## Data for crystals that contain arsenic: density, formation energy and mean nearest-neighbour distance

The table lists the density, formation energy and mean nearest-neighbour distance of 9 crystals that contain arsenic, calculated with PET-OMat-S in UPET. The mean atomic mass is fixed by the formula and does not depend on the calculations.

| crystal | structure | density (g/cm³) | mean atomic mass (u) | formation energy (eV/atom) | mean nearest-neighbour distance (Å) |
|---|---|---|---|---|---|
| Al8As5P3 | Pm | 3.2 | 42.7 | -0.53 | 2.425 |
| AlGaAsP | Fmm2 | 3.8 | 50.7 | -0.46 | 2.417 |
| Mo2AsP | Pmc2_1 | 7.9 | 74.4 | -0.39 | 2.485 |
| Al2Ga2BiAs3 | Fmm2 | 5.0 | 78.4 | -0.25 | 2.524 |
| Ni2AsI | P-6m2 | 7.4 | 79.8 | -0.02 | 2.512 |
| Zn3Sn3As4 | P-42m | 5.4 | 85.2 | 0.11 | 2.699 |
| SrPdAs | P6_3/mmc | 6.1 | 89.7 | -0.96 | 2.783 |
| CeNiAs | P6_3/mmc | 7.9 | 91.2 | -1.02 | 2.605 |
| TaNbAsP | Pmn2_1 | 9.3 | 94.9 | -0.77 | 2.562 |

Crystals with a higher mean atomic mass tend to have a larger mean nearest-neighbour distance. Counter to this, TaNbAsP combines a higher mean atomic mass than Zn3Sn3As4 (94.9 u against 85.2 u) with a smaller mean nearest-neighbour distance (2.562 Å against 2.699 Å). Of the crystals listed, SrPdAs has the largest mean nearest-neighbour distance (2.783 Å) and AlGaAsP the smallest (2.417 Å).

Such calculations leave open whether all of these crystals can be made. A part of them exists only on paper.